This table lists 9 crystals that contain phosphorus with their density, density of states near the Fermi level, band gap and mean nearest-neighbour distance. All values were calculated with PBEsol+D3(BJ) in GPAW.

```
crystal   structure  density (g/cm³)  DOS within 0.2 eV of the Fermi level (states/eV per atom)  band gap (eV)  mean nearest-neighbour distance (Å)
Cu2PI          P3m1             5.78                                                       0.59           0.00                               2.2799
GaSbP2        P-4m2             4.46                                                       0.52           0.00                               2.4331
BP        rock salt             3.61                                                       0.37           0.00                               2.1266
BP        NiAs type             3.52                                                       0.26           0.00                               2.1444
InBP2           R3m             4.51                                                       0.15           0.00                               2.1031
ZnGeAsP        P3m1             4.92                                                       0.11           0.00                               2.3313
In2BAsP2       P3m1             5.04                                                       0.10           0.00                               2.2663
Ga3BiSbP       P3m1             6.10                                                       0.09           0.00                               2.5056
Hg2PI          P3m1             7.73                                                       0.07           0.00                               2.5811
```

The largest mean nearest-neighbour distance in the table belongs to Hg2PI, at 2.5811 Å, and the smallest to InBP2, at 2.1031 Å. On the whole, density follows mean nearest-neighbour distance: where the mean nearest-neighbour distance is larger, the density tends to be higher. Not every pair follows this. GaSbP2 has a larger mean nearest-neighbour distance than In2BAsP2, 2.4331 Å against 2.2663 Å, yet its density is lower: 4.46 g/cm³ against 5.04 g/cm³. With a mean nearest-neighbour distance of 2.1444 Å against 2.1031 Å for InBP2, BP (NiAs type) has the larger mean nearest-neighbour distance of the two. Here too the tendency fails, since the density of BP (NiAs type) (3.52 g/cm³) is lower than that of InBP2 (4.51 g/cm³). Measured band gaps are usually larger than those calculated with PBEsol+D3(BJ).